Calculations with r2SCAN in VASP 6.6.1 yielded the band gap and minimum optical phonon frequency of 7 crystals that contain magnesium, which are listed below.

```
crystal                band gap (eV)  min. optical phonon at Γ (cm⁻¹)
MgN2 (I4/mmm)                   0.00                            183.3
MgAuSn (half-Heusler)           0.00                            132.9
Mg3As2 (P-3m1)                  1.39                            113.1
MgZr (WC type)                  0.00                            111.1
LuMgNO (P4/mmm)                 1.32                            111.0
MgBeSi2As4 (I-4)                1.47                             99.3
Mg2NCl (R-3m)                   3.14                             93.0
```

For Mg3As2 and MgZr, the minimum optical phonon frequency is almost equal (113.1 cm⁻¹ and 111.1 cm⁻¹), but the band gap is 1.39 eV and 0.00 eV, respectively. For most of the crystals, a higher minimum optical phonon frequency goes together with a smaller band gap. Not all crystals follow this pattern. The minimum optical phonon frequency is higher for Mg3As2 (113.1 cm⁻¹) than for MgZr (111.1 cm⁻¹), whereas the band gap of Mg3As2 (1.39 eV) is larger than that of MgZr (0.00 eV).